Calculated surface energy and mean nearest-neighbour distance of films that contain titanium

We report here the surface energy and mean nearest-neighbour distance of 11 films that contain titanium, as calculated at the MACE-MPA-0 level in MACE.

| crystal | crystal structure | film | surface energy (J/m²) | mean nearest-neighbour distance (Å) |
|---|---|---|---|---|
| TiVO4(010) | Cmmm | 9.8 Å | 0.4 | 1.9004 |
| TiCuSb(10-10) | P6_3/mmc | 7.8 Å | 0.8 | 2.6845 |
| Ti2SiGe(010) | Cmmm | 8.6 Å | 1.0 | 2.6101 |
| TiO(10-10) | P-62m | 7.1 Å | 1.2 | 2.0006 |
| Ti5Nb(010) | Cm | 7.1 Å | 1.9 | 2.7416 |
| ZrTiC2(110) | P4/mmm | 4.5 Å | 2.0 | 2.1309 |
| TiVSi4(001) | P2/c | 11.5 Å | 2.0 | 2.4634 |
| TiNbP2(100) | Imm2 | 6.6 Å | 2.3 | 2.4505 |
| TiNb2CN2(10-10) | P-3m1 | 5.4 Å | 2.3 | 2.0158 |
| Ti2CrN3(10-10) | P-3m1 | 10.3 Å | 2.4 | 1.9812 |
| TiN(110) | rock salt | 9.0 Å | 2.6 | 2.0570 |

No clear relationship between the surface energy and the mean nearest-neighbour distance is apparent in this table. Averaged over the 3 crystals that contain nitrogen, the surface energy is 2.4 J/m². For the other crystals the mean is 1.4 J/m². Values of the surface energy range from 0.4 J/m² for TiVO4(010) to 2.6 J/m² for TiN(110).